## Table of densities of states near the Fermi level: crystals that contain tellurium

For 11 crystals that contain tellurium, densities of states near the Fermi level were calculated with r2SCAN+rVV10, using the unnamed code. The table gives the results. All crystals were relaxed with rVV10 first. The formula alone gives the mean atomic mass. It is not an output of the calculations.

| crystal | DOS within 0.2 eV of the Fermi level (states/eV per atom) | mean atomic mass (u) |
|---|---|---|
| Cr2Pb2Te5 (P-3m1) | 0.24 | 128.5 |
| Si2Pb2Te3Se3 (Cm) | 0.25 | 109.0 |
| Mn2Pb2Te5 (P-3m1) | 0.31 | 129.1 |
| Sn2Pb2Te3Se3 (Cm) | 0.34 | 127.2 |
| CrTe2 (P-3m1) | 0.45 | 102.4 |
| TaMoTeSe3 (P3m1) | 0.47 | 106.9 |
| Ge2Pb2Te3Se3 (Cm) | 0.53 | 117.9 |
| Ni2Pb2Te5 (P-3m1) | 0.55 | 130.0 |
| V2Pb2Te5 (P-3m1) | 0.58 | 128.3 |
| Ti2Pb2Te5 (P-3m1) | 0.59 | 127.6 |
| ZrMoTe4 (P2/m) | 0.68 | 116.3 |

In this table, mean atomic mass and density of states near the Fermi level show no clear relation. ZrMoTe4 has the highest density of states near the Fermi level in the table, 0.68 states/eV per atom. Cr2Pb2Te5 has the lowest, 0.24 states/eV per atom. Down the group the density of states near the Fermi level shows no consistent rise or fall: Si2Pb2Te3Se3 0.25 states/eV per atom, Ge2Pb2Te3Se3 0.53 states/eV per atom, Sn2Pb2Te3Se3 0.34 states/eV per atom.